Values of lattice parameter a, effective hole mass and effective electron mass for crystals of space group P-4 that contain sulfur

The table below lists the lattice parameter a, effective hole mass and effective electron mass of 7 crystals of space group P-4 that contain sulfur, calculated with PBEsol in VASP.

| crystal | a (Å) | hole mass (mₑ) | electron mass (mₑ) |
|---|---|---|---|
| ZrSnSe2S2 | 5.73 | 1.0 | 0.67 |
| Na6AsPS8 | 6.93 | 1.0 | 0.58 |
| NaLi3Ga4S8 | 5.75 | 0.6 | 0.33 |
| CuBSeS | 5.10 | 0.5 | 0.48 |
| AlAgSeS | 5.76 | 0.5 | 0.16 |
| AlGaAg2Se2S2 | 5.78 | 0.4 | 0.13 |
| GaCuSeS | 5.43 | 0.3 | 0.08 |

- In most cases, a crystal with a larger effective electron mass than another also has the larger effective hole mass of the two.
- Against this tendency, the effective hole mass of CuBSeS is smaller than that of NaLi3Ga4S8, 0.5 mₑ as opposed to 0.6 mₑ, even though CuBSeS has the larger effective electron mass of the two (0.48 mₑ as opposed to 0.33 mₑ).
- A mean effective electron mass of 0.18 mₑ is found for the 3 crystals that contain gallium, against 0.47 mₑ for all others in the table.
- At 0.67 mₑ, ZrSnSe2S2 has the largest effective electron mass in the table, and GaCuSeS, at 0.08 mₑ, has the smallest.